The table lists the volume per atom, Fermi velocity and density of 6 crystals of space group Cmmm. The values were calculated with TM in VASP.

```
crystal,volume per atom (Å³),mean Fermi velocity (×10⁵ m/s),density (g/cm³)
AuPd3,15.297,2.723,14.0
AgPd3,15.169,3.340,11.7
ZnPd3,14.287,3.826,11.2
Cu3Rh,12.057,3.880,10.1
Cu3Ag,12.755,9.827,9.7
NiCu3,11.007,4.656,9.4
```

The volume per atom and the density tend to rise together. A larger volume per atom usually goes with a higher density. Compare Cu3Ag and Cu3Rh. The volume per atom is 12.755 Å³ for Cu3Ag and 12.057 Å³ for Cu3Rh. The density is 9.7 g/cm³ for Cu3Ag and 10.1 g/cm³ for Cu3Rh. So Cu3Ag has the larger volume per atom but the lower density. The mean atomic mass in u, divided by the volume per atom in Å³, gives the density once multiplied by 1.6605. The result is in g/cm³. Among these crystals, the volume per atom is largest for AuPd3 and smallest for NiCu3. The values are 15.297 Å³ and 11.007 Å³.